Surface energy, band gap and electron affinity of films that contain sulfur

Here are 21 films that contain sulfur together with their surface energy, band gap and electron affinity. These values are calculated, not measured: the method is LDA, and the program is SIESTA 5.4.2.

| crystal | crystal structure | film | surface energy (J/m²) | band gap (eV) | electron affinity (eV) |
|---|---|---|---|---|---|
| In2SiS(11-20) | R3m | 6.4 Å | 0.61 | 0.282 | 4.699 |
| GaInTeS(100) | Pmn2_1 | 8.2 Å | 0.30 | 0.493 | 4.996 |
| Pb2SeS(110) | P4/mmm | 8.9 Å | 0.44 | 0.609 | 3.826 |
| PbS(001) | rock salt | 14.7 Å | 0.41 | 0.655 | 3.720 |
| Ge2TeS(11-20) | R3m | 8.0 Å | 0.42 | 0.725 | 4.240 |
| SrCu2S2(101) | I4/mmm | 10.7 Å | 0.96 | 0.742 | 3.837 |
| MgSnCS(11-20) | R3m | 3.8 Å | 0.67 | 0.897 | 4.498 |
| SnS(010) | Pnma | 8.0 Å | 0.60 | 1.037 | 4.203 |
| Bi3SbTe4S2(010) | Cm | 4.2 Å | 0.46 | 1.060 | 3.679 |
| CdHgS2(11-20) | R3m | 8.3 Å | 0.50 | 1.320 | 4.509 |
| CdHgSeS(11-20) | R3m | 4.2 Å | 0.39 | 1.749 | 4.114 |
| CaMgS2(10-10) | R-3m | 6.7 Å | 1.25 | 1.752 | 3.259 |
| Zn2SeS(010) | Pmc2_1 | 20.5 Å | 0.56 | 1.810 | 4.176 |
| NaAlSeS(11-20) | R3m | 16.2 Å | 0.65 | 1.840 | 3.086 |
| HfSO(001) | P2_13 | 8.4 Å | 1.86 | 1.998 | 3.177 |
| Al2S3(10-10) | R-3c | 7.0 Å | 0.80 | 2.048 | 4.099 |
| MgCdTeS(11-20) | R3m | 4.3 Å | 0.41 | 2.690 | 3.399 |
| MgCdS2(11-20) | P3m1 | 6.0 Å | 0.66 | 2.738 | 3.618 |
| MgZnSeS(11-20) | P3m1 | 8.1 Å | 0.54 | 2.782 | 3.479 |
| MgZn2S3(010) | Cc | 5.7 Å | 0.78 | 2.854 | 3.140 |
| CaSO4(001) | Cmcm | 7.0 Å | 0.57 | 5.792 | 1.407 |

- Here the two properties run against each other: where the electron affinity is larger, the band gap is usually smaller.
- Compare CdHgS2(11-20) and Pb2SeS(110). CdHgS2(11-20) has the larger electron affinity, 4.509 eV against 3.826 eV. But its band gap, 1.320 eV, is larger than the 0.609 eV of Pb2SeS(110).
- Likewise, compare Zn2SeS(010) with PbS(001). Although Zn2SeS(010) has the larger electron affinity of the two (4.176 eV against 3.720 eV), its band gap is larger (1.810 eV against 0.655 eV).
- Of all the crystals listed, CaSO4(001) has the largest band gap, 5.792 eV, while In2SiS(11-20) has the smallest, 0.282 eV.